### Computed volume per atom and density of crystals of three elements

This table collects calculated values of volume per atom and density for 16 crystals of three elements. The calculations used PBEsol as implemented in Quantum ESPRESSO 7.5. The mean atomic mass is not a result of the calculations. It follows directly from the formula.

```
crystal,structure,volume per atom (Å³),mean atomic mass (u),density (g/cm³)
Ta3RuC2,P6_3/mmc,12.711,111.32,14.542
Ta3B2C,Amm2,11.812,96.08,13.507
Au4AsP5,Cm,19.041,101.77,8.875
CdHg2Se3,P3m1,28.703,125.08,7.237
La3In4Cl,I4/mcm,27.023,113.93,7.001
Cr8CN3,C222,9.375,39.17,6.938
In2BN3,Cmc2_1,11.282,47.08,6.929
HfTi3Si4,P2_1/m,15.087,54.30,5.977
CaCd2As2,P-3m1,23.529,82.95,5.854
VCoSi2,P2_1,11.803,41.51,5.840
Zn5Te3Se2,R3m,25.651,86.76,5.617
Sn2SbCl,P-6m2,29.274,98.66,5.596
Y2ZrO5,C2/c,14.045,43.63,5.158
B3As2N,P3m1,11.053,32.71,4.915
Al7InN8,P3m1,11.021,25.98,3.915
Al3InP4,Amm2,21.550,39.96,3.079
```

The density and the mean atomic mass mostly rise together in this table. Cr8CN3 and Sn2SbCl form an exception. The density of Cr8CN3 (6.938 g/cm³) is higher than that of Sn2SbCl (5.596 g/cm³). Even so, the mean atomic mass of Cr8CN3 (39.17 u) is lower than that of Sn2SbCl (98.66 u). Heavier atoms would by themselves make Sn2SbCl denser than Cr8CN3. The atoms of Sn2SbCl, however, take up more space. The volume per atom is 29.274 Å³ for Sn2SbCl and 9.375 Å³ for Cr8CN3. This is why Sn2SbCl is the less dense crystal. At 14.542 g/cm³, the density of Ta3RuC2 is the highest in the table. At the other end stands Al3InP4, with 3.079 g/cm³. With a density of 7.001 g/cm³, La3In4Cl is close to Cr8CN3 at 6.938 g/cm³. Its mean atomic mass of 113.93 u, however, lies well apart from the 39.17 u of Cr8CN3.